## The density of states near the Fermi level, formation energy and Fermi velocity of some crystals of three elements

For 9 crystals of three elements, we worked out the density of states near the Fermi level, formation energy and Fermi velocity. The method was PBEsol, and the program was GPAW. The table shows the values. The mean atomic mass follows from the formula alone. It is not a result of the calculations.

```
crystal,DOS within 0.2 eV of the Fermi level (states/eV per atom),formation energy (eV/atom),mean Fermi velocity (×10⁵ m/s),mean atomic mass (u)
TaNbAs2 (R-3m),0.84,-0.1555,5.00,106
LiHg2Bi (Heusler),0.25,-0.1699,6.51,154
Co2PtRh (P2/m),1.39,0.2000,2.40,104
AlCuRe2 (Pmmm),0.88,0.2647,4.56,116
TaWMo (I4mm),0.38,-0.1466,8.22,154
SiPbC2 (Pmm2),0.34,0.8451,7.03,65
Cu2AgBi (F-43m),0.36,0.3170,7.53,111
ZnRuP2 (R3m),0.70,-0.0176,3.87,57
HfRuSi (half-Heusler),1.28,-0.4007,3.04,103
```

In the table, the Fermi velocity ranges from 2.40 ×10⁵ m/s for Co2PtRh to 8.22 ×10⁵ m/s for TaWMo. So TaWMo has the highest Fermi velocity and Co2PtRh the lowest Fermi velocity. In most cases, a higher density of states near the Fermi level goes with a lower Fermi velocity. There may be exceptions. An exception is TaWMo. Its density of states near the Fermi level is higher than that of LiHg2Bi, at 0.38 states/eV per atom against 0.25 states/eV per atom. Its Fermi velocity is higher, though, at 8.22 ×10⁵ m/s against 6.51 ×10⁵ m/s.